**Table of mean nearest-neighbour distances for crystals that contain aluminium**

Calculations with BLYP in VASP 6.6.1 yield the mean nearest-neighbour distances for 9 crystals that contain aluminium. These values make up the table. No calculation enters the mean atomic mass. It is derived from the formula of each crystal.

```
crystal	structure	mean atomic mass (u)	mean nearest-neighbour distance (Å)
TiTaAl2	P4/mmm	70.7	2.8632
NbAl	P4/mmm	59.9	2.8647
TiAl2Mo	P4/mmm	49.4	2.7894
Ti2AlC	P6_3/mmc	33.7	2.3298
Al5Mo	P6_322	38.5	2.7810
Al10WMo	P312	45.8	2.7783
Zr2AlC	P6_3/mmc	55.4	2.5166
YScAlN3	Imm2	33.8	2.1812
Al3Ni	I4/mmm	34.9	2.7464
```

Crystals with a higher mean atomic mass tend to have a larger mean nearest-neighbour distance as well. The tendency does not hold for Zr2AlC and Al5Mo. Although the mean atomic mass is higher for Zr2AlC, at 55.4 u compared with 38.5 u, its mean nearest-neighbour distance of 2.5166 Å is smaller than the 2.7810 Å of Al5Mo. Among these crystals, NbAl reaches the largest mean nearest-neighbour distance. The crystal with the smallest mean nearest-neighbour distance is YScAlN3.